# Volume per atom, maximum zone-centre phonon frequency without LO shift, shear modulus and bulk modulus across a set of crystals that contain silicon

Calculations with SevenNet-0 in SevenNet provide the volume per atom, maximum zone-centre phonon frequency without LO shift, shear modulus and bulk modulus of the 13 crystals that contain silicon gathered in the table below.

| crystal | structure | volume per atom (Å³) | max. phonon at Γ, no LO shift (cm⁻¹) | shear modulus (GPa) | bulk modulus (GPa) |
|---|---|---|---|---|---|
| HfSi2SnO8 | I-4 | 9.97 | 852 | 86 | 211.31 |
| Mg4SiSnO8 | C2/m | 10.97 | 669 | 69 | 142.56 |
| NbSi6C7 | R3m | 10.98 | 837 | 103 | 204.65 |
| HfSiSn2O8 | Cmm2 | 11.37 | 790 | 102 | 202.24 |
| Ni6Si2Ge | P-62m | 11.50 | 349 | 43 | 183.36 |
| Ni3PtSi2 | P-3m1 | 11.94 | 377 | 15 | 231.26 |
| SrZnSi2O6 | C2/c | 12.13 | 1008 | 51 | 97.30 |
| Ni2PtRuSi4 | Pm | 13.40 | 363 | 46 | 163.62 |
| CoPt2RuSi4 | Pm | 13.97 | 344 | 45 | 149.49 |
| Ni4Pt4Si7Ge | Pm | 14.04 | 363 | 36 | 162.63 |
| Si15C | Amm2 | 18.94 | 574 | 42 | 87.26 |
| La2MnCoSi2 | P-4m2 | 20.47 | 364 | 21 | 65.53 |
| Si4Ge5Pb | Imm2 | 24.04 | 387 | 13 | 57.21 |

A tendency can be seen between the two properties, in that a higher shear modulus usually comes with a smaller volume per atom. The tendency does not hold everywhere. Compared with Ni3PtSi2, CoPt2RuSi4 has the higher shear modulus (45 GPa against 15 GPa) but a volume per atom that is larger, 13.97 Å³ against 11.94 Å³. Among the 3 crystals that contain tin, the volume per atom is 10.77 Å³ on average, while the remaining crystals give a mean of 15.14 Å³.